### Computed work function and density of states near the Fermi level of films with (110) faces that contain ruthenium

For 11 films with (110) faces that contain ruthenium, the work function and density of states near the Fermi level were calculated with r2SCAN using the unnamed plane-wave code, and the results are collected in the table. The calculations started from crystal structures that had been relaxed with PBEsol.

```
crystal	crystal structure	film	work function (eV)	DOS within 0.2 eV of the Fermi level (states/eV per atom)
Al6Ni5Ru5Si4(110)	–	10 Å, Si at the surface	4.922	0.25
CoRuSi4(110)	C2/m	10.7 Å	4.798	0.36
Al5Cu3Ru2(110)	C2/m	15.9 Å	4.523	0.38
Al2NiRu(110)	–	10 Å, Al at the surface	4.857	0.47
LiIn2Ru(110)	Heusler	11.4 Å	4.229	0.53
Ti4Al6Ni5Ru5(110)	–	10 Å, Ti at the surface	4.805	0.56
Co3Ru2Si5(110)	P4/mmm	4.1 Å	5.048	0.61
Ta2CoRu(110)	P4/mmm	4.3 Å	4.359	0.74
Ni5Pd3Ru2(110)	–	9 Å, Ru at the surface	4.896	0.98
Ni5Ru2W3(110)	–	9 Å, Ru at the surface	4.673	0.98
NiRu(110)	P4/mmm	7.2 Å	4.978	1.57
```

Of the crystals in the table, Co3Ru2Si5(110) had the largest work function, at 5.048 eV, and LiIn2Ru(110) the smallest work function, at 4.229 eV. Within this set, knowing the work function of a crystal said little about its density of states near the Fermi level. A mean work function of 4.855 eV was found for the 6 crystals that contain nickel, and one of 4.591 eV for all others.